Computed electron affinity, ionisation energy and band gap for films with (100) faces

Calculated with PBE0@PBE in GPAW, the electron affinity, ionisation energy and band gap of 10 films with (100) faces are collected in the table below. All calculations start from structures previously relaxed with r2SCAN.

| crystal | crystal structure | film | electron affinity (eV) | ionisation energy (eV) | band gap (eV) |
|---|---|---|---|---|---|
| SnSiO4(100) | P-42_1m | 9.1 Å | 4.50 | 9.10 | 4.6 |
| InHO2(100) | Pmn2_1 | 8.3 Å | 4.04 | 7.89 | 3.8 |
| ZnCdTe2(100) | Pmn2_1 | 9.0 Å | 3.01 | 6.24 | 3.2 |
| Mg5Te3Se2(100) | C2/m | 18.3 Å | 3.45 | 5.99 | 2.5 |
| K2HBrO(100) | P2_1/m | 12.6 Å | 0.56 | 6.23 | 5.7 |
| GeO2(100) | rutile | 6.6 Å | 5.30 | 10.20 | 4.9 |
| SrBrF(100) | P4/nmm | 8.3 Å | 1.12 | 7.24 | 6.1 |
| PbSbS2Br(100) | C2/m | 13.7 Å | 3.81 | 6.19 | 2.4 |
| Cd2TeSe(100) | Pmn2_1 | 4.4 Å | 2.98 | 6.63 | 3.6 |
| KHF2(100) | I4/mcm | 8.4 Å | 0.72 | 10.40 | 9.7 |

Crystals with a higher ionisation energy mostly have a larger band gap as well. Compare InHO2(100) and K2HBrO(100). Although the ionisation energy of InHO2(100) is higher (7.89 eV against 6.23 eV), its band gap (3.8 eV) is smaller than the 5.7 eV of K2HBrO(100).

Although the ionisation energy of K2HBrO(100) (6.23 eV) is close to that of PbSbS2Br(100) (6.19 eV), the band gaps are clearly apart, 5.7 eV and 2.4 eV. The 3 crystals that contain hydrogen have a mean band gap of 6.4 eV, the others one of 3.9 eV.